For 12 crystals with the rock-salt structure, band gap, density and mean nearest-neighbour distance were computed with PBEsol+D3(BJ), using VASP 6.6.1, and are collected below.

```
crystal	band gap (eV)	density (g/cm³)	mean nearest-neighbour distance (Å)
ZnO	0.908	7.1	2.1224
BeO	8.375	3.6	1.7998
NaCl	5.242	2.3	2.7454
LuS	0.000	9.5	2.6274
CdO	0.000	8.4	2.3355
MgTe	0.451	5.1	2.9085
InSe	0.000	6.8	2.8686
MgS	2.809	2.8	2.5575
LaS	0.000	6.0	2.8692
CaO	3.510	3.5	2.3607
MgO	4.922	3.7	2.0856
MgSe	1.829	4.4	2.6874
```

On the whole, band gap and density move in opposite directions. Where the band gap is larger, the density is mostly lower. An exception is ZnO against LaS. Its band gap is larger (0.908 eV against 0.000 eV), yet its density is higher (7.1 g/cm³ against 6.0 g/cm³). Looking down the density column, the values run from 2.3 g/cm³ for NaCl to 9.5 g/cm³ for LuS.